Crystals that contain arsenic: computed effective electron mass and minimum direct gap

Below you will find effective electron mass and minimum direct gap of 12 crystals that contain arsenic. The numbers come from mBJ calculations run in VASP 6.6.1. The geometries were taken as relaxed with PBE, a different method from the one used for these results. Unlike the other columns, mean atomic mass follows from the chemical formula alone.

```
crystal              electron mass (mₑ)  minimum direct gap (eV)  mean atomic mass (u)
Ga6SbAs4P (R3)                    0.091                     1.08                  72.6
Al2Ga3Sb2As3 (Imm2)               0.092                     1.12                  73.1
Al2InSbAs2 (Imm2)                 0.100                     0.98                  73.4
Ga4SbAsP2 (Cm)                    0.122                     0.90                  67.2
AlGa2As2P (Imm2)                  0.130                     2.04                  57.9
Al2Ga4As3P3 (Cm)                  0.164                     1.84                  54.2
AlGa2AsP2 (P3m1)                  0.189                     2.25                  50.5
Mg2HgAsP (P3m1)                   0.243                     0.44                  71.0
Al4AsP3 (P-4m2)                   0.354                     2.30                  34.5
LiZr2AsO6 (P4/mmm)                0.651                     1.86                  36.0
Li3AsO4 (Pnma)                    0.831                     6.55                  20.0
CsAsH2O4 (P2_1/m)                 0.843                     6.35                  34.2
```

The largest effective electron mass in the table belongs to CsAsH2O4, at 0.843 mₑ, and the smallest to Ga6SbAs4P, at 0.091 mₑ. In most cases a higher mean atomic mass goes along with a smaller effective electron mass. Compare Al2InSbAs2 with Ga6SbAs4P: Al2InSbAs2 has the higher mean atomic mass, 73.4 u against 72.6 u, and still its effective electron mass is larger, 0.100 mₑ against 0.091 mₑ. Another exception is Mg2HgAsP compared with AlGa2As2P. Mg2HgAsP has the higher mean atomic mass (71.0 u against 57.9 u), yet its effective electron mass of 0.243 mₑ is larger than the 0.130 mₑ of AlGa2As2P. The mean atomic mass hardly differs between Al4AsP3 (34.5 u) and CsAsH2O4 (34.2 u), while the effective electron mass clearly does (0.354 mₑ and 0.843 mₑ).